**Point defects in crystals that contain titanium: density of states near the Fermi level and distance to the site's neighbours**

Below are 7 point defects in crystals that contain titanium with their density of states near the Fermi level and distance to the site's neighbours. All values are calculated: MS2, run in VASP 6.6.1.

| crystal | crystal structure | defect | DOS within 0.4 eV of the Fermi level (states/eV per atom) | mean distance to neighbours (Å) |
|---|---|---|---|---|
| Ti2AlC | P6_3/mmc | 25% Sn | 0.39 | 3.0035 |
| Ti2Al3Ru | I-4m2 | 16.7% Ge | 0.52 | 2.8753 |
| TiCo2 | cubic Laves | 25% Sc | 1.26 | 2.7946 |
| TiRu5W4 | P4/mmm | 12.5% Ta | 0.85 | 2.7839 |
| Ti5Ga3 | P6_3/mcm | 16.7% Zn | 1.00 | 2.7683 |
| TiRu | CsCl type | 25% Mn | 0.40 | 2.6271 |
| Zr2TiN3 | P-3m1 | 8.33% F | 0.39 | 2.3824 |

Sorting by distance to the site's neighbours gives no clear order in the density of states near the Fermi level. For TiCo2 with 25% Sc and TiRu5W4 with 12.5% Ta the distance to the site's neighbours is almost equal (2.7946 Å, 2.7839 Å). Their densities of states near the Fermi level differ clearly, 1.26 states/eV per atom and 0.85 states/eV per atom.